This report covers 11 crystals of two elements. For each of them I calculated the volume per atom and formation energy with PBEsol in VASP 6.6.1, and the table gives the values.

| crystal | structure | volume per atom (Å³) | formation energy (eV/atom) |
|---|---|---|---|
| Rh3Si2 | P-3m1 | 13.7 | −0.86 |
| Co2Si | P6_3/mmc | 10.3 | −0.47 |
| Ta7Co6 | R-3m | 13.8 | −0.28 |
| MgAg | P3m1 | 18.4 | −0.06 |
| Au3Sn | Imm2 | 18.8 | −0.05 |
| Nb2W | Fmmm | 16.8 | −0.03 |
| Fe13Pt3 | P4/mmm | 12.2 | −0.02 |
| SrCa | CsCl type | 45.4 | 0.02 |
| CoSn | R-3m | 15.8 | 0.18 |
| WAs | wurtzite | 16.9 | 0.41 |
| Si7C9 | P3m1 | 10.0 | 0.46 |

Among these results, Si7C9 has the smallest volume per atom (10.0 Å³) and SrCa the largest volume per atom (45.4 Å³). Knowing the formation energy of a crystal here tells me little about its volume per atom. Averaged over the 3 crystals that contain silicon, the volume per atom is 11.3 Å³. For the rest it is 19.8 Å³.